# Crystals of space group P6_3/mmc: volume per atom, density, minimum optical phonon frequency and maximum zone-centre phonon frequency without LO shift

This entry recorded the volume per atom, density, minimum optical phonon frequency and maximum zone-centre phonon frequency without LO shift of 11 crystals of space group P6_3/mmc. All values were calculated at the PET-OMat-S level with UPET 0.3.1.

| crystal | volume per atom (Å³) | density (g/cm³) | min. optical phonon at Γ (cm⁻¹) | max. phonon at Γ, no LO shift (cm⁻¹) |
|---|---|---|---|---|
| GdInPb | 28.459 | 9.3 | −33.36 | 118.8 |
| AlInSe3 | 25.007 | 5.0 | −91.79 | 341.4 |
| Li2MgPb | 22.695 | 4.5 | −66.75 | 344.8 |
| LaZnSi | 22.602 | 5.7 | 87.17 | 316.0 |
| Li3Bi | 21.234 | 4.5 | 37.45 | 389.0 |
| Mg2PtPb | 21.012 | 8.9 | 27.89 | 285.9 |
| Li3Mg | 20.107 | 0.9 | 72.37 | 322.8 |
| LiAlS2 | 19.718 | 2.1 | −201.56 | 688.8 |
| MgAu3 | 17.762 | 14.4 | 47.10 | 204.3 |
| Zr2NbC | 17.388 | 6.9 | 29.65 | 542.2 |
| Pd2Si | 14.420 | 9.2 | −138.73 | 320.7 |

The crystals with the higher density generally had the lower maximum zone-centre phonon frequency without LO shift. An exception was Zr2NbC: its density of 6.9 g/cm³ was higher than the 0.9 g/cm³ of Li3Mg, yet its maximum zone-centre phonon frequency without LO shift, 542.2 cm⁻¹, was higher than that of Li3Mg, 322.8 cm⁻¹. The density ranged from 0.9 g/cm³ for Li3Mg to 14.4 g/cm³ for MgAu3.

Negative numbers in the phonon table denoted imaginary frequencies. Their presence meant that the structure was not stable in this form.